## Mean nearest-neighbour distance and formation energy of crystals of three elements: calculated values

The table lists the mean nearest-neighbour distance and formation energy of 9 crystals of three elements, as calculated with PBE in the unnamed plane-wave code. The values of mean atomic mass were obtained from the formula, not from the calculations.

```
crystal	structure	mean nearest-neighbour distance (Å)	mean atomic mass (u)	formation energy (eV/atom)
Ga3InSb4	Cm	2.71	101	-0.13
Sb2Te2S	P2_1/m	2.77	106	-0.14
TiGa5Co	P4/mmm	2.54	65	-0.33
Al5In4Ni6	R3	2.49	63	-0.37
CeCu2Ge2	I4/mmm	2.60	82	-0.50
HfSi5N8	I-4	1.77	31	-0.93
HfSi2N4	Pm	1.80	42	-1.00
HfTaN2	P-3m1	2.26	97	-1.05
LaCoO3	cubic perovskite	2.08	49	-2.18
```

For Ga3InSb4 a formation energy of -0.13 eV/atom was obtained, the highest in the set, and for LaCoO3 one of -2.18 eV/atom, the lowest. A tendency is seen for the mean nearest-neighbour distance to rise with the formation energy: a higher formation energy mostly goes with a larger mean nearest-neighbour distance. An exception is found in HfSi5N8 and HfTaN2: the formation energy of HfSi5N8 is higher (-0.93 eV/atom against -1.05 eV/atom), yet its mean nearest-neighbour distance is smaller (1.77 Å against 2.26 Å).